**Computed minimum direct gap, mean nearest-neighbour distance, density and formation energy for crystals that contain potassium**

Each row is one of 6 crystals that contain potassium, and the columns give its minimum direct gap, mean nearest-neighbour distance, density and formation energy as calculated with MS2 using VASP.

| crystal | minimum direct gap (eV) | mean nearest-neighbour distance (Å) | density (g/cm³) | formation energy (eV/atom) |
|---|---|---|---|---|
| KNbO3 (Amm2) | 2.8 | 2.102 | 4.51 | -2.55 |
| K2Y2S3O (Pm) | 2.7 | 2.645 | 3.19 | -2.22 |
| KNbO3 (cubic perovskite) | 2.2 | 2.183 | 4.56 | -2.55 |
| KMgBi (P4/nmm) | 0.5 | 3.220 | 4.47 | -0.47 |
| K2SrTa2O7 (I4/mmm) | 2.7 | 2.147 | 6.14 | -2.87 |
| KNbO3 (P4mm) | 2.5 | 2.122 | 4.52 | -2.55 |

Crystals with a higher formation energy mostly have a larger mean nearest-neighbour distance as well. Not every pair follows this. For KNbO3 (Amm2) and K2SrTa2O7 the formation energy is -2.55 eV/atom and -2.87 eV/atom, and the mean nearest-neighbour distance is 2.102 Å and 2.147 Å, so KNbO3 (Amm2) has the higher formation energy but the smaller mean nearest-neighbour distance. Among these crystals, KNbO3 (Amm2) has the smallest mean nearest-neighbour distance (2.102 Å) and KMgBi the largest (3.220 Å).